# Minimum optical phonon frequency and shear modulus of crystals of space group Pmn2_1

Calculated values of minimum optical phonon frequency and shear modulus are given for 7 crystals of space group Pmn2_1. All calculations were carried out in the unnamed plane-wave code at the r2SCAN level.

```
crystal  min. optical phonon at Γ (cm⁻¹)  shear modulus (GPa)
WMoC                              119.22                169.5
NbWC                              129.18                158.0
ZrTiN                              61.88                101.7
FePI                              104.04                 65.0
FeAsI                             103.54                 63.1
FeSbI                              96.76                 56.3
NbVO4                              34.45                 52.9
```

A tendency is seen for the minimum optical phonon frequency to be higher where the shear modulus is higher. An exception to this tendency is ZrTiN: its shear modulus is higher than that of FeAsI (101.7 GPa against 63.1 GPa), yet its minimum optical phonon frequency is lower (61.88 cm⁻¹ against 103.54 cm⁻¹). A steady fall of the minimum optical phonon frequency is found along the series FePI 104.04 cm⁻¹, FeAsI 103.54 cm⁻¹, FeSbI 96.76 cm⁻¹, in which a single element is replaced by the next one down its group.